## Ionisation energy, surface energy, mean nearest-neighbour distance and minimum direct gap for a set of films with (11-20) faces that contain arsenic

Below are 8 films with (11-20) faces that contain arsenic. Their ionisation energy, surface energy, mean nearest-neighbour distance and minimum direct gap were calculated using PBEsol as implemented in Quantum ESPRESSO 7.5.

<table>
<tr><th>crystal</th><th>crystal structure</th><th>film</th><th>ionisation energy (eV)</th><th>surface energy (J/m²)</th><th>mean nearest-neighbour distance (Å)</th><th>minimum direct gap (eV)</th></tr>
<tr><td>In4AsP2N(11-20)</td><td>R3m</td><td>4.0 Å</td><td>5.41</td><td>0.419</td><td>2.3426</td><td>1.600</td></tr>
<tr><td>Ga2AsP(11-20)</td><td>R3m</td><td>5.9 Å</td><td>5.18</td><td>0.813</td><td>2.3669</td><td>0.498</td></tr>
<tr><td>Al3In2As3P2(11-20)</td><td>R3m</td><td>6.1 Å</td><td>5.35</td><td>0.760</td><td>2.4205</td><td>0.491</td></tr>
<tr><td>AlAs(11-20)</td><td>wurtzite</td><td>12.0 Å</td><td>5.42</td><td>0.730</td><td>2.4350</td><td>1.553</td></tr>
<tr><td>GaInSbAs(11-20)</td><td>R3m</td><td>8.6 Å</td><td>4.74</td><td>0.533</td><td>2.5381</td><td>0.844</td></tr>
<tr><td>In3As2P(11-20)</td><td>P3m1</td><td>4.3 Å</td><td>5.19</td><td>0.481</td><td>2.5411</td><td>1.647</td></tr>
<tr><td>GaIn4SbAs4(11-20)</td><td>R3m</td><td>4.3 Å</td><td>5.05</td><td>0.451</td><td>2.5583</td><td>1.586</td></tr>
<tr><td>CaAlAs(11-20)</td><td>P3m1</td><td>7.9 Å</td><td>3.32</td><td>0.726</td><td>2.6259</td><td>0.546</td></tr>
</table>

On the whole, the surface energy is lower where the minimum direct gap is larger. The tendency does not hold for Ga2AsP(11-20) against Al3In2As3P2(11-20): the minimum direct gap is larger for Ga2AsP(11-20) (0.498 eV against 0.491 eV), whereas its surface energy is higher (0.813 J/m² against 0.760 J/m²). Of these crystals, In3As2P(11-20) has the largest minimum direct gap, at 1.647 eV, whilst Al3In2As3P2(11-20) has the smallest minimum direct gap, at 0.491 eV.